Volume per atom, maximum zone-centre phonon frequency without LO shift, minimum optical phonon frequency and density of crystals of space group R3m

This table covers 12 crystals of space group R3m. For each one it gives the volume per atom, maximum zone-centre phonon frequency without LO shift, minimum optical phonon frequency and density. We calculated these with LDA, using SIESTA.

```
crystal	volume per atom (Å³)	max. phonon at Γ, no LO shift (cm⁻¹)	min. optical phonon at Γ (cm⁻¹)	density (g/cm³)
AuBiPI	26.54	234.48	53.8	8.82
GeSb2Te3Se	28.61	188.14	42.9	6.45
Zn2HgS3	20.94	349.32	33.5	5.65
In2AsP	26.44	311.29	46.5	5.27
MgSnSeC	21.46	648.57	98.5	4.53
Zn2PBr	22.17	378.63	40.1	4.52
Mg2BiBr	32.16	268.45	36.0	4.36
Si2GeSn	23.93	390.39	61.0	4.29
Al2TeSe	26.73	456.36	53.7	4.05
MgSiSeC	18.17	1004.31	115.1	3.27
Mg2SeS	24.11	349.63	64.0	2.75
AlBP2	15.65	723.47	131.1	2.65
```

Crystals with a larger volume per atom mostly have a lower maximum zone-centre phonon frequency without LO shift. This is a trend, not a strict rule. An exception is Al2TeSe. Its volume per atom is larger than that of Zn2HgS3, at 26.73 Å³ against 20.94 Å³. Its maximum zone-centre phonon frequency without LO shift is higher, though, at 456.36 cm⁻¹ against 349.32 cm⁻¹. In the table, the volume per atom ranges from 15.65 Å³ for AlBP2 to 32.16 Å³ for Mg2BiBr. So Mg2BiBr has the largest volume per atom and AlBP2 the smallest volume per atom. Volumes from LDA are usually a bit smaller than measured. This makes the densities slightly too high. Not all of these crystals may be possible to make. Calculations like these cannot tell. Some exist only on paper.